In the table below are the band gap, work function and mean nearest-neighbour distance of 7 films that contain cadmium. These values were not taken from elsewhere but calculated by us with PBE in GPAW.

```
crystal         crystal structure                     film  band gap (eV)  work function (eV)  mean nearest-neighbour distance (Å)
LiCdAg2(110)              Heusler                    7.0 Å            0.0               3.961                                2.777
Cd3Ag2(001)                     –  11 Å, Ag at the surface            0.0               3.950                                2.937
InCd(010)                    Cmmm                   18.9 Å            0.0               4.011                                3.220
CdCu2Sn(11-20)              P-6m2                    4.2 Å            0.0               4.184                                2.594
CdHg(010)                       –  11 Å, Cd at the surface            0.0               3.920                                3.185
In3Cd(0001)              P6_3/mmc                    5.4 Å            0.0               3.972                                3.293
Mg2ScCd(0001)                   –   7 Å, Mg at the surface            0.0               3.871                                3.074
```

The largest mean nearest-neighbour distance in the table belongs to In3Cd(0001) (3.293 Å), and the smallest to CdCu2Sn(11-20) (2.594 Å). As far as this table shows, the work function and the mean nearest-neighbour distance vary independently of each other.